Distance to the site's neighbours, substitution energy and change in volume per atom of hafnium-doped crystals

Below are 9 hafnium-doped crystals with their distance to the site's neighbours, substitution energy and change in volume per atom. We computed them with PET-OMat-S, using UPET.

```
crystal     crystal structure                      defect  mean distance to neighbours (Å)  substitution energy (eV)  change in volume (%)
Si3GeSn2N8                 Pm  Hf-doped, cell of 28 atoms                           2.0071                     -4.08                 0.389
NbN                   WC type  Hf-doped, cell of 36 atoms                           2.2602                     -0.89                 0.388
Ti3CN2                   Immm  Hf-doped, cell of 30 atoms                           2.1933                      0.07                 1.742
TiH2                 fluorite  Hf-doped, cell of 48 atoms                           2.0003                      0.07                 1.595
Ti2InN               P6_3/mmc  Hf-doped, cell of 32 atoms                           2.1881                      0.18                 1.148
NbSi2                  P6_422  Hf-doped, cell of 27 atoms                           2.7625                      0.32                 0.962
Ta2NbSi6                 C222  Hf-doped, cell of 36 atoms                           2.7534                      0.39                 0.779
ScAlO3                   Pnma  Hf-doped, cell of 40 atoms                           2.2482                      0.40                -0.059
Pa3Sb4                  I-43d  Hf-doped, cell of 28 atoms                           3.0894                      0.54                -1.141
```

Of all crystals here, Hf-doped Pa3Sb4 has the highest substitution energy (0.54 eV) and Hf-doped Si3GeSn2N8 the lowest substitution energy (-4.08 eV). A higher substitution energy tends to go with a larger distance to the site's neighbours. The trend fails for Hf-doped Ti2InN and Hf-doped NbN. Hf-doped Ti2InN has the higher substitution energy of the two, 0.18 eV against -0.89 eV. Still, its distance to the site's neighbours is smaller, at 2.1881 Å against 2.2602 Å. Defect energies are for neutral defects, with atoms exchanged with the pure elements.